Listed here are 7 crystals that contain arsenic with their band gap, density and net spin moment per atom. The values come from calculations with HSE06, run in the unnamed plane-wave code.

| crystal | band gap (eV) | density (g/cm³) | net moment per atom (μB) |
|---|---|---|---|
| Fe3As (Cu3Au type) | 0.00 | 7.7 | 2.280 |
| Fe3As (P6_3/mmc) | 0.00 | 7.7 | 2.220 |
| Fe3As (Pm-3n) | 0.00 | 7.7 | 2.257 |
| CoAs2O6 (P-31m) | 4.13 | 5.7 | 0.333 |
| Co2As2O7 (C2/m) | 3.63 | 4.8 | 0.545 |
| Mn2As2O7 (C2/m) | 2.87 | 4.4 | 0.909 |
| Al4CoAs4Se (R3m) | 1.51 | 4.0 | 0.300 |

A larger net spin moment per atom goes, on the whole, with a smaller band gap. Against the trend, Co2As2O7 combines a larger net spin moment per atom than Al4CoAs4Se (0.545 μB versus 0.300 μB) with a larger band gap (3.63 eV versus 1.51 eV). The 3 crystals that contain oxygen have a mean band gap of 3.54 eV. The others average 0.38 eV.